This table lists the defect formation energy and maximum gap near the Fermi level of 20 point defects in crystals that contain caesium. We calculate all values with PBEsol in Quantum ESPRESSO 7.5.

```
crystal     crystal structure                                                                        defect  defect formation energy (eV)  max. gap near the Fermi level (eV)
CsCaF3       cubic perovskite                                                  Cs vacancy, cell of 34 atoms                           6.5                                 7.1
CsKH2F4                  I422   Cs-on-K antisite, −1.5% biaxial strain in the (001) plane, cell of 32 atoms                          -0.2                                 6.6
Cs2ClF                   R-3m        Cs vacancy, −1.2% biaxial strain in the (0001) plane, cell of 27 atoms                           5.0                                 5.2
CsBe2BO3F2                R32                                                   F vacancy, cell of 35 atoms                           6.7                                 4.7
CsKCl2                   Cmcm                                            Cs-on-K antisite, cell of 32 atoms                           0.2                                 4.6
CsBr                CsCl type                                                  Cs vacancy, cell of 31 atoms                           0.7                                 4.5
Cs3I2Br                  Cmmm                     Cs vacancy (next to 4 Br, 6 Cs and 4 I), cell of 23 atoms                           3.9                                 4.0
Cs2NaAsO4              P2_1/m                                                  Na vacancy, cell of 31 atoms                           4.2                                 3.9
CsCl                CsCl type                                             Cl interstitial, cell of 33 atoms                           1.1                                 3.4
CsI                 rock salt                                                   I vacancy, cell of 31 atoms                           0.3                                 3.3
CsAlMo2O8               P-3m1                                     O vacancy (4-fold site), cell of 35 atoms                           4.8                                 2.6
CsRbKCrF6               F-43m                                                  Rb vacancy, cell of 39 atoms                           3.1                                 2.4
CsRbH2                   Cmmm  Cs-on-Rb antisite, +1.2% biaxial strain in the (110) plane, cell of 32 atoms                          -0.1                                 2.3
CsRb3H4                 Pm-3m                                             Rb interstitial, cell of 33 atoms                           2.0                                 2.3
CsRbSnI6                F-43m                                           Cs-on-Rb antisite, cell of 36 atoms                          -0.3                                 1.9
CsHgCl3      cubic perovskite                                                  Hg vacancy, cell of 39 atoms                           1.4                                 1.1
CsAsSe2                P2_1/c                                    As vacancy (site 1 of 2), cell of 31 atoms                           1.2                                 0.7
CsHgF3                 P4/mmm         Cs vacancy, −1.2% biaxial strain in the (001) plane, cell of 29 atoms                           5.0                                 0.5
Cs2InAgCl6              Fm-3m                                                  Cl vacancy, cell of 29 atoms                           2.4                                 0.4
Cs2NiO2                I4/mmm                                             Ni interstitial, cell of 26 atoms                           2.1                                 0.3
```

- At 6.7 eV, the defect formation energy of the F vacancy in CsBe2BO3F2 is the highest in the table. The Cs-on-Rb antisite in CsRbSnI6 sits at the other end with -0.3 eV.
- The defect formation energy and the maximum gap near the Fermi level show no clear relation in this table.
- For the 6 crystals that contain fluorine, the defect formation energy averages 4.3 eV, compared with 1.7 eV for the rest.

The data set treats every defect as neutral and takes the pure elements as the source and sink of exchanged atoms.